The electron affinity, minimum direct gap and ionisation energy of 6 films with (10-10) faces that contain carbon, calculated at the HSE06@PBE level with GPAW, are listed in the table. The geometries used here were obtained from an earlier relaxation with PBEsol.

| crystal | crystal structure | film | electron affinity (eV) | minimum direct gap (eV) | ionisation energy (eV) |
|---|---|---|---|---|---|
| SiC(10-10) | wurtzite | 8.0 Å, H-capped | 1.6 | 4.2 | 5.59 |
| GeC(10-10) | wurtzite | 14.0 Å, H-capped | 1.4 | 3.4 | 4.86 |
| Al6SeC3S2(10-10) | – | 10 Å, Al at the surface | 2.9 | 2.4 | 5.31 |
| Al5InSeC3S2(10-10) | – | 10 Å, In at the surface | 3.3 | 1.8 | 5.03 |
| ZrSiC2(10-10) | P6_3mc | 8.6 Å | 2.7 | 1.0 | 3.44 |
| BaP2C(10-10) | R-3m | 6.0 Å | 3.3 | 0.7 | 3.75 |

As a general tendency, crystals whose electron affinity is larger have a smaller minimum direct gap. An exception is provided by SiC(10-10) and GeC(10-10): SiC(10-10) has the larger electron affinity (1.6 eV against 1.4 eV), yet its minimum direct gap is larger (4.2 eV against 3.4 eV).